**Outward shift of the neighbours, maximum shift of a host atom and defect formation energy of point defects in crystals that contain antimony**

Calculations with MACE-MPA-0 in MACE were carried out for 11 point defects in crystals that contain antimony, and the resulting outward shift of the neighbours, maximum shift of a host atom and defect formation energy are collected in the table.

| crystal | crystal structure | defect | mean outward shift of neighbours (Å) | max. shift of a host atom (Å) | defect formation energy (eV) |
|---|---|---|---|---|---|
| InBiSbAs | R3m | As-on-Bi antisite, cell of 28 atoms | -0.2 | 0.295 | 0.1 |
| In3SbP2 | I-4m2 | In vacancy (next to 2 P and 2 Sb), cell of 29 atoms | -0.3 | 0.495 | 1.4 |
| Al5GaSb6 | Cm | Sb vacancy (site 2 of 6), cell of 35 atoms | -0.6 | 0.690 | 3.0 |
| InBi2SbTe6 | – | Te vacancy (site 6 of 6), sheet, cell of 19 atoms | 0.0 | 0.197 | 0.8 |
| Al5Sb2P3 | I-4m2 | P vacancy (site 1 of 2), cell of 29 atoms | -0.3 | 0.447 | 3.6 |
| Al5InSb6 | Pm | Al vacancy (site 5 of 5), cell of 23 atoms | -0.2 | 0.266 | 1.5 |
| AlGaSbP | P3m1 | P-on-Ga antisite, cell of 36 atoms | 0.0 | 0.244 | 1.9 |
| Al4SbAs2P | Pm | As vacancy (site 1 of 2), cell of 31 atoms | -0.4 | 0.507 | 3.1 |
| Al3InSb4 | P-43m | In vacancy, cell of 31 atoms | -0.3 | 0.328 | 1.4 |
| GaIn5Sb3As3 | Pm | As-on-Sb antisite (site 1 of 3), cell of 24 atoms | -0.1 | 0.138 | -0.2 |
| Al4InSb5 | R3m | Al vacancy (site 2 of 4), cell of 29 atoms | -0.2 | 0.256 | 1.7 |

Where a crystal has a larger maximum shift of a host atom than another, its outward shift of the neighbours is in most cases smaller. A counterexample is given by the P-on-Ga antisite in AlGaSbP and the As-on-Sb antisite in GaIn5Sb3As3. Although the P-on-Ga antisite in AlGaSbP has the larger maximum shift of a host atom (0.244 Å against 0.138 Å), a larger outward shift of the neighbours is obtained for it (0.0 Å against -0.1 Å). The largest maximum shift of a host atom in the table is found for the Sb vacancy in Al5GaSb6 (0.690 Å), and the smallest maximum shift of a host atom for the As-on-Sb antisite in GaIn5Sb3As3 (0.138 Å). The defect energies refer to neutral defects, with atoms exchanged with the pure elements.